# The bulk modulus, mean nearest-neighbour distance, shear modulus and elastic constant C11 of elemental crystals from calculation

Listed in the table are the bulk modulus, mean nearest-neighbour distance, shear modulus and elastic constant C11 of 7 elemental crystals, computed with BLYP using the SIESTA 5.4.2 code.

| crystal | structure | bulk modulus (GPa) | mean nearest-neighbour distance (Å) | shear modulus (GPa) | C11 (GPa) |
|---|---|---|---|---|---|
| Na | bcc | 9.0 | 3.6223 | 3.8 | 11.3 |
| Mg | hcp | 32.1 | 3.1935 | 17.5 | 53.6 |
| Ti | fcc | 108.0 | 2.9303 | 32.5 | 128.4 |
| Cu | hcp | 123.0 | 2.6010 | 38.7 | 176.8 |
| Fe | bcc | 171.1 | 2.4910 | 38.9 | 207.7 |
| Ru | fcc | 263.8 | 2.7404 | 153.2 | 401.9 |
| C | diamond | 390.4 | 1.5712 | 487.1 | 991.0 |

The shear modulus is highest for C (487.1 GPa) and lowest for Na (3.8 GPa). The shear modulus and the elastic constant C11 put these crystals in the same order: the ranking by one is identical to the ranking by the other.